The minimum direct gaps of crystals that contain selenium

For 9 crystals that contain selenium, the minimum direct gaps were calculated with revPBE using FLEUR MaX-R8.1, and the results are collected in the following table. The crystal structures were relaxed beforehand with a different method, PBE+D3(BJ). The mean atomic mass needs no calculation, since it is determined by the formula of each crystal.

```json
[
  {"crystal": "Mo2Se3S", "structure": "P3m1", "minimum direct gap (eV)": 1.200, "mean atomic mass (u)": 76.8},
  {"crystal": "WMoSe3S", "structure": "P3m1", "minimum direct gap (eV)": 1.479, "mean atomic mass (u)": 91.5},
  {"crystal": "GaSe", "structure": "P6_3/mmc", "minimum direct gap (eV)": 0.934, "mean atomic mass (u)": 74.3},
  {"crystal": "Bi2Sb2Se3S3", "structure": "R3m", "minimum direct gap (eV)": 0.350, "mean atomic mass (u)": 99.5},
  {"crystal": "Hf2Se3S", "structure": "P-3m1", "minimum direct gap (eV)": 1.200, "mean atomic mass (u)": 104.3},
  {"crystal": "WTeSe", "structure": "R3m", "minimum direct gap (eV)": 1.450, "mean atomic mass (u)": 130.1},
  {"crystal": "In4TeSe2S", "structure": "P3m1", "minimum direct gap (eV)": 0.251, "mean atomic mass (u)": 97.1},
  {"crystal": "Ga4TeSe2S", "structure": "P3m1", "minimum direct gap (eV)": 0.439, "mean atomic mass (u)": 74.6},
  {"crystal": "MoSe2", "structure": "P6_3/mmc", "minimum direct gap (eV)": 1.464, "mean atomic mass (u)": 84.6}
]
```

Of all the entries, In4TeSe2S shows the smallest minimum direct gap and WMoSe3S the largest, with values of 0.251 eV and 1.479 eV respectively. Sorting the crystals by minimum direct gap reveals no consistent pattern in their mean atomic mass. Although WTeSe and MoSe2 are almost equal in minimum direct gap, at 1.450 eV and 1.464 eV, their mean atomic mass differs markedly: 130.1 u against 84.6 u. Averaged over the 3 crystals that contain molybdenum, the minimum direct gap is 1.381 eV. For the remaining crystals the mean is 0.771 eV.